# Calculated maximum atomic spin moments of crystals of three elements

The table below lists the maximum atomic spin moments of 11 crystals of three elements, which we calculate with PBE in VASP. A relaxation with PBEsol provides the crystal structures for these calculations. The mean atomic mass needs no calculation, since the formula fixes it.

\begin{tabular}{lrrr}
\hline
crystal & structure & max. spin moment of an atom (μB) & mean atomic mass (u) \\
\hline
Fe2NiRu & P4/mmm & 2.253 & 68 \\
Cs2CuCl4 & I4/mmm & 0.336 & 67 \\
Cd2Re2O7 & Fd-3m & 0.439 & 64 \\
Fe3Ag3Se4 & Cm & 2.929 & 81 \\
CaCrCl5 & C2/c & 2.831 & 38 \\
Fe3Ni3C2 & C2 & 2.014 & 46 \\
Fe3Ni8Pt & C2/m & 2.905 & 69 \\
MnFe2Ni3 & C2/m & 2.737 & 57 \\
K2ReCl6 & Fm-3m & 2.310 & 53 \\
YCo3Ni2 & Cmmm & 1.456 & 64 \\
Cr2NiO4 & spinel & 2.654 & 32 \\
\hline
\end{tabular}

For maximum atomic spin moment, the values run between 0.336 μB for Cs2CuCl4 and 2.929 μB for Fe3Ag3Se4. We find no clear link between mean atomic mass and maximum atomic spin moment in these data. Fe2NiRu and Cs2CuCl4 show that a similar mean atomic mass (68 u and 67 u) can go with clearly different maximum atomic spin moments (2.253 μB and 0.336 μB).